## Calculated net spin moment per atom and mean nearest-neighbour distance of sheets that contain cobalt

This table lists the net spin moment per atom and mean nearest-neighbour distance of 7 sheets that contain cobalt, calculated with PBE in Quantum ESPRESSO 7.5.

| crystal | net moment per atom (μB) | mean nearest-neighbour distance (Å) |
|---|---|---|
| CoCl2 | 1.00 | 2.44 |
| CoF2 | 1.00 | 2.07 |
| CoBr2 | 1.00 | 2.58 |
| Cr3CoS4Br4 | 0.75 | 2.38 |
| CrCoS2Br2 | 0.50 | 2.34 |
| CrCo3S4Br4 | 0.25 | 2.32 |
| CoBiSbTe4 | 0.15 | 2.87 |

Knowing the net spin moment per atom of a crystal here doesn't tell you much about its mean nearest-neighbour distance.